## Results for crystals of space group Fmm2 that contain silicon: Poisson's ratio, minimum optical phonon frequency and lattice parameter a

We computed the Poisson's ratio, minimum optical phonon frequency and lattice parameter a of 8 crystals of space group Fmm2 that contain silicon at the PET-MAD-S 1.6 level in UPET 0.3.1, and the table gathers the values.

<table>
<tr><th>crystal</th><th>Poisson's ratio</th><th>min. optical phonon at Γ (cm⁻¹)</th><th>a (Å)</th></tr>
<tr><td>ZrHfTa2Si2</td><td>0.25</td><td>99.5</td><td>5.0859</td></tr>
<tr><td>ZrTa2NbSi2</td><td>0.24</td><td>115.4</td><td>5.0626</td></tr>
<tr><td>ZrTa2MoSi2</td><td>0.25</td><td>118.9</td><td>5.0477</td></tr>
<tr><td>W10Si5Ge</td><td>0.28</td><td>96.5</td><td>4.9455</td></tr>
<tr><td>NbWMoSi6</td><td>0.16</td><td>151.5</td><td>4.5639</td></tr>
<tr><td>TaWMoSi6</td><td>0.16</td><td>138.8</td><td>4.5580</td></tr>
<tr><td>W2MoSi5Ge</td><td>0.17</td><td>143.8</td><td>4.5564</td></tr>
<tr><td>Si3Sn</td><td>0.29</td><td>111.9</td><td>4.0211</td></tr>
</table>

Crystals with a higher Poisson's ratio tend to have a lower minimum optical phonon frequency, though not necessarily without exceptions. The trend does not hold for ZrTa2MoSi2 and ZrTa2NbSi2. Although the Poisson's ratio of ZrTa2MoSi2 is higher (0.25 versus 0.24), its minimum optical phonon frequency (118.9 cm⁻¹) is higher than that of ZrTa2NbSi2 (115.4 cm⁻¹). Of the crystals listed, 4 contain molybdenum. Their minimum optical phonon frequency averages 138.2 cm⁻¹, against 105.8 cm⁻¹ for the remaining ones.